For 12 films that contain antimony, I give the minimum direct gap, ionisation energy and electron affinity below. These are calculated values, obtained with PW91 as implemented in VASP 6.6.1. The crystal structures were relaxed beforehand with PBEsol.

```
crystal             crystal structure    film  minimum direct gap (eV)  ionisation energy (eV)  electron affinity (eV)
TaGe2Sb(11-20)                    R3m   3.7 Å                    0.553                    4.89                   4.379
Ge2Sb2Te5(010)                     Cm  12.0 Å                    0.420                    4.54                   4.121
Ga3SbAs2(010)                    Imm2  18.5 Å                    0.495                    4.58                   4.088
Ga5Sb2As2P(11-20)                 R3m   8.2 Å                    1.079                    4.83                   4.044
In3SbAsP(010)                    Imm2   8.7 Å                    0.683                    4.71                   4.030
AlGa4Sb5(11-20)                   R3m   8.7 Å                    1.025                    4.62                   4.025
In3SbP2(100)                    I-4m2   8.6 Å                    0.718                    4.72                   4.005
Al2Ga3InSb6(10-10)               P31m  19.7 Å                    0.606                    4.61                   4.004
GaInSbAs(11-20)                   R3m   8.6 Å                    0.818                    4.77                   3.986
Al6SbAs3P2(10-10)                P31m  18.1 Å                    1.547                    5.33                   3.876
GaInSb2(11-20)                   P3m1   8.9 Å                    1.123                    4.79                   3.861
Ba2AgSb(110)                  Heusler  11.6 Å                    0.405                    2.83                   2.679
```

Crystals with a higher ionisation energy mostly have a larger minimum direct gap as well, though not in every case. I note an exception in TaGe2Sb(11-20) and AlGa4Sb5(11-20). The ionisation energy is 4.89 eV for TaGe2Sb(11-20) and 4.62 eV for AlGa4Sb5(11-20), and the minimum direct gap is 0.553 eV and 1.025 eV, so the minimum direct gap of TaGe2Sb(11-20) is smaller. The crystals that contain aluminium, 3 in number, average 1.059 eV in minimum direct gap, while the rest average 0.699 eV.